Using VASP with PBE, the surface energy and mean nearest-neighbour distance were calculated for 9 films with (10-10) faces, and the table below gives the values.

```
crystal,crystal structure,film,surface energy (J/m²),mean nearest-neighbour distance (Å)
LaCl3(10-10),P6_3/m,13.2 Å,0.114,2.9331
NiTe2(10-10),CdI2 type,13.3 Å,0.430,2.5446
NiPd(10-10),P-3m1,7.0 Å,1.365,2.4897
CuAuSb2(10-10),P-3m1,15.1 Å,0.351,2.6885
Al5GaN6(10-10),P31m,9.4 Å,2.202,1.8569
AgAu(10-10),R-3m,4.2 Å,0.787,2.8476
Hf3CN2(10-10),P-3m1,8.4 Å,2.665,2.1376
Pt2B(10-10),P6_3/mmc,5.1 Å,1.114,2.0694
AlSb(10-10),wurtzite,3.8 Å,0.417,2.6551
```

The surface energy spans from 0.114 J/m² for LaCl3(10-10) up to 2.665 J/m² for Hf3CN2(10-10). On the whole, a higher surface energy goes with a smaller mean nearest-neighbour distance in this table. Compared with AlSb(10-10), AgAu(10-10) has the higher surface energy (0.787 J/m² against 0.417 J/m²). Even so, its mean nearest-neighbour distance is larger: 2.8476 Å against 2.6551 Å.